Each of the 8 crystals of space group Pmm2 that contain sulfur in the table was calculated with revPBE using SIESTA 5.4.2, and the columns give their band gap, lattice parameter b and formation energy.

```
crystal   band gap (eV)   b (Å)  formation energy (eV/atom)
CaCdSeS             1.8  4.5578                       -1.25
MgCdSeS             1.7  4.2866                       -0.99
KScTeS              1.2  4.6538                       -1.37
Pb2SeS              0.7  6.2083                       -0.60
CdSnSeS             0.6  4.6933                       -0.40
Sn2SeS              0.0  6.0622                       -0.43
KInTeS              0.0  4.6526                       -0.78
Ta3NbS10            0.0  4.8734                       -0.70
```

The lattice parameter b ranges from 4.2866 Å for MgCdSeS to 6.2083 Å for Pb2SeS. As a rule, though not always, a crystal with a larger lattice parameter b also has a higher formation energy. The trend does not hold for KScTeS and MgCdSeS. With 4.6538 Å, KScTeS has the larger lattice parameter b (against 4.2866 Å for MgCdSeS), but its formation energy is lower: -1.37 eV/atom against -0.99 eV/atom. Among the entries, 3 crystals contain cadmium. Their lattice parameter b averages 4.5126 Å, while the others average 5.2901 Å. The band gaps from revPBE are, as a rule, smaller than measured band gaps.